# Table of mean nearest-neighbour distance, Fermi velocity and density for crystals of two elements

Using PBEsol+D3(BJ) as implemented in GPAW 26.7.0, the mean nearest-neighbour distance, Fermi velocity and density of 11 crystals of two elements were calculated. The results are shown below.

```
crystal               mean nearest-neighbour distance (Å)  mean Fermi velocity (×10⁵ m/s)  density (g/cm³)
CsN2 (I4/mmm)                                        1.77                           4.024              3.7
GaSe (zinc blende)                                   2.60                           4.055              4.6
InAg3 (Cu3Au type)                                   2.88                          12.663             10.8
LaHg3 (Cu3Au type)                                   3.26                           3.898             12.6
Al2Cu (antifluorite)                                 2.46                          11.506              4.3
MgAg (CsCl type)                                     2.79                          13.386              6.6
RbN2 (I4/mmm)                                        1.71                           3.621              3.1
MgB2 (P6/mmm)                                        1.99                           8.543              2.8
BP (NiAs type)                                       2.14                          10.445              3.5
Cu3Au (Cu3Au type)                                   2.60                           8.577             12.9
Al2Pb (CdI2 type)                                    2.89                          12.283              6.9
```

The density and the mean nearest-neighbour distance tend to rise together: a higher density usually comes with a larger mean nearest-neighbour distance. Not every pair follows the pattern. For Cu3Au and Al2Pb, the densities are 12.9 g/cm³ and 6.9 g/cm³, so Cu3Au has the higher density, yet the mean nearest-neighbour distances are 2.60 Å and 2.89 Å, and the mean nearest-neighbour distance of Cu3Au is the smaller one. Among these crystals, Cu3Au has the highest density, at 12.9 g/cm³, and MgB2 the lowest, at 2.8 g/cm³.